## Crystals of space group P4/nmm that contain oxygen: volume per atom and density

The table lists the volume per atom and density of 8 crystals of space group P4/nmm that contain oxygen, calculated with SevenNet-0+D3(BJ) in SevenNet. The mean atomic mass is not a calculated result but follows from the formula.

```
crystal     volume per atom (Å³)  density (g/cm³)  mean atomic mass (u)
NbPO5                     12.353              3.9                    29
BaSrZrSnO6                14.410              6.1                    53
LaZnNO                    14.385              6.8                    59
BaSrZrHfO6                14.566              6.7                    59
LaZnPO                    17.460              6.0                    63
Sb2Se2O                   22.019              6.3                    83
LaZnSbO                   20.827              6.8                    86
BiClO                     18.559              7.8                    87
```

The density is highest for BiClO and lowest for NbPO5, at 7.8 g/cm³ and 3.9 g/cm³. As a rule, where the density is higher, the mean atomic mass is higher too. One exception is LaZnNO. Its density is higher than that of Sb2Se2O, 6.8 g/cm³ against 6.3 g/cm³, but its mean atomic mass is lower, 59 u against 83 u. Density equals mean atomic mass divided by volume per atom. The atoms of Sb2Se2O are heavier than those of LaZnNO, but the volume per atom is larger still (22.019 Å³ against 14.385 Å³), so Sb2Se2O is less dense. The density hardly differs between BaSrZrHfO6 (6.7 g/cm³) and LaZnSbO (6.8 g/cm³), while the mean atomic mass does (59 u against 86 u).